The table lists 13 films that contain nitrogen with their mean nearest-neighbour distance, minimum direct gap, ionisation energy and electron affinity, calculated with PBE in Quantum ESPRESSO.

```
crystal         crystal structure                     film  mean nearest-neighbour distance (Å)  minimum direct gap (eV)  ionisation energy (eV)  electron affinity (eV)
Ca2NF(11-20)                 R-3m                    7.1 Å                               2.2930                    0.961                    2.90                     2.0
Sc2InN3(10-10)              P-3m1                    8.4 Å                               2.0949                    0.320                    3.71                     3.5
GaAlN2(010)                Pmc2_1                    5.5 Å                               1.8491                    2.389                    5.71                     3.5
Al2PN(100)                  P-4m2                    8.9 Å                               2.0440                    1.318                    4.77                     4.1
GaN(110)              zinc blende                    6.4 Å                               1.9061                    1.707                    5.77                     4.2
Al2GaInN4(100)                I-4                    9.2 Å                               1.8852                    0.564                    4.75                     4.3
BN(110)               zinc blende                    6.4 Å                               1.5119                    2.575                    6.52                     4.3
AlIn2N3(100)               Cmc2_1                   10.3 Å                               1.9799                    0.776                    5.16                     4.4
B2PN(11-20)                   R3m                    7.3 Å                               1.6357                    0.863                    5.05                     4.8
Ge2SiN4(010)               P2_1/m                    6.1 Å                               1.7354                    1.309                    6.16                     4.8
CdGeN2(11-20)                 R3m                    6.7 Å                               1.9140                    0.492                    5.31                     4.9
ZnGeN2(11-20)                 R3m                    9.7 Å                               1.8654                    0.316                    5.35                     5.1
Sc2AlN3(001)                    –  14 Å, Al at the surface                               2.1284                    0.248                    5.30                     5.1
```

The ionisation energy ranges from 2.90 eV for Ca2NF(11-20) to 6.52 eV for BN(110). The ionisation energy and the mean nearest-neighbour distance tend to move in opposite directions: a higher ionisation energy usually means a smaller mean nearest-neighbour distance. GaN(110) and B2PN(11-20) go against this tendency: GaN(110) has the higher ionisation energy (5.77 eV against 5.05 eV), yet its mean nearest-neighbour distance, 1.9061 Å, is larger than that of B2PN(11-20), 1.6357 Å.